# Calculated minimum direct gap and volume per atom for crystals of space group I4/mmm

I calculated the minimum direct gap and volume per atom for 10 crystals of space group I4/mmm with PBE+D3(BJ), using VASP, and put the results in the table below. The mean atomic mass isn't a calculated result. It follows directly from the formula.

| crystal | minimum direct gap (eV) | mean atomic mass (u) | volume per atom (Å³) |
|---|---|---|---|
| SnBr4 | 0.6 | 87.67 | 31.822 |
| K2Na2Br2O | 1.2 | 42.85 | 27.624 |
| Mg4AsI5 | 1.3 | 80.66 | 32.660 |
| KCuO | 1.4 | 39.55 | 19.514 |
| PbF4 | 2.1 | 56.64 | 15.372 |
| Mg3Ga2Cl2O5 | 2.2 | 30.27 | 13.355 |
| CaC2 | 2.3 | 21.37 | 15.635 |
| SnF4 | 3.3 | 38.94 | 13.805 |
| GeF4 | 4.0 | 29.72 | 12.685 |
| Mg2SiO4 | 4.5 | 20.10 | 9.143 |

Broadly, the crystals with a larger minimum direct gap are the ones with a smaller volume per atom, though there are exceptions. A case that breaks the pattern is Mg4AsI5. Its minimum direct gap is larger than that of SnBr4 (1.3 eV vs. 0.6 eV), and still its volume per atom is larger, 32.660 Å³ against 31.822 Å³ for SnBr4. Mg2SiO4 has the largest minimum direct gap in the table (4.5 eV), and SnBr4 has the smallest minimum direct gap (0.6 eV).